What follows is a table of 17 films that contain oxygen together with their surface energy, electron affinity and ionisation energy. The values are not measured but calculated, using vdW-DF-cx as implemented in SIESTA 5.4.2.

| crystal | crystal structure | film | surface energy (J/m²) | electron affinity (eV) | ionisation energy (eV) |
|---|---|---|---|---|---|
| KCaCO3F(11-20) | P-6m2 | 10.3 Å | 0.629 | 1.3 | 5.69 |
| GeO2(100) | P4_32_12 | 7.5 Å | 0.631 | 5.3 | 7.23 |
| ZnWO4(010) | P2/c | 5.8 Å | 0.644 | 3.9 | 7.39 |
| Ba2SnO4(001) | I4/mmm | 19.9 Å | 0.728 | 1.2 | 3.52 |
| TiO2(100) | C2/m | 11.8 Å | 0.937 | 4.7 | 7.47 |
| Ta2O5(010) | Cmmm | 6.5 Å | 0.960 | 3.7 | 5.50 |
| InCuO2(11-20) | R3m | 7.0 Å | 0.980 | 4.6 | 4.63 |
| Sr2ZnCu2S2O2(100) | I4/mmm | 7.9 Å | 1.145 | 2.9 | 3.96 |
| ZnO(001) | rock salt | 14.9 Å | 1.192 | 3.9 | 4.89 |
| SiGeO4(010) | Cmmm | 6.2 Å | 1.214 | 5.9 | 8.00 |
| MgO(001) | rock salt | 6.3 Å | 1.279 | 1.4 | 5.07 |
| InGaZnO4(11-20) | R3m | 8.2 Å | 1.349 | 4.8 | 6.11 |
| TiSiO4(010) | Cmmm | 15.7 Å | 1.495 | 6.6 | 7.51 |
| Li2O(311) | antifluorite | 12.6 Å | 1.685 | 1.4 | 4.08 |
| SnO2(001) | rutile | 6.4 Å | 1.886 | 6.3 | 6.88 |
| HfO2(100) | P4_2/nmc | 5.3 Å | 2.163 | 2.0 | 4.61 |
| ZrO2(010) | P2_1/c | 10.5 Å | 2.727 | 1.2 | 3.48 |

The highest ionisation energy in the table belongs to SiGeO4(010) and the lowest to ZrO2(010), the two values being 8.00 eV and 3.48 eV. Comparing the ionisation energy with the electron affinity, one finds that the two mostly rise together, a higher ionisation energy going with a larger electron affinity in most of the table. A departure from this tendency is seen for KCaCO3F(11-20) and InCuO2(11-20). Of the two, KCaCO3F(11-20) has the higher ionisation energy, 5.69 eV compared with 4.63 eV, whereas its electron affinity, 1.3 eV, is smaller than the 4.6 eV of InCuO2(11-20). ZnWO4(010) and TiSiO4(010) have nearly the same ionisation energy, 7.39 eV and 7.51 eV, but their electron affinities differ clearly, at 3.9 eV and 6.6 eV.